## Results for films that contain nickel: density of states near the Fermi level and maximum atomic spin moment

Below are 9 films that contain nickel with their density of states near the Fermi level and maximum atomic spin moment, as calculated in SIESTA 5.4.2 with vdW-DF-C09. All geometries were relaxed with PBEsol beforehand.

```
crystal          crystal structure                     film  DOS within 0.2 eV of the Fermi level (states/eV per atom)  max. spin moment of an atom (μB)
NiCu(100)                     C2/m                   16.2 Å                                                      1.119                             0.350
Ni3CuPd2(100)                    –  13 Å, Cu at the surface                                                      1.466                             0.778
NiPd(100)                        –  13 Å, Pd at the surface                                                      1.624                             0.855
Ni3Pd2Pt(100)                    –  13 Å, Pt at the surface                                                      1.712                             0.875
Co3Ni2Ir(10-10)              P-3m1                    8.8 Å                                                      1.329                             1.868
Mn3Ni3Sn2(0001)                  –   8 Å, Ni at the surface                                                      0.882                             2.591
FeNi3(111)              Cu3Au type                    6.0 Å                                                      0.989                             2.876
FeNi(001)                     C2/m                    8.5 Å                                                      0.896                             2.950
MnGaNi2(100)                I4/mmm                    3.7 Å                                                      0.588                             3.937
```

There is a rough trend that the maximum atomic spin moment is smaller where the density of states near the Fermi level is higher. The trend breaks for Ni3Pd2Pt(100) and NiCu(100). Ni3Pd2Pt(100) has a density of states near the Fermi level of 1.712 states/eV per atom and NiCu(100) one of 1.119 states/eV per atom, yet the maximum atomic spin moment is 0.875 μB for Ni3Pd2Pt(100) and 0.350 μB for NiCu(100), so larger for Ni3Pd2Pt(100).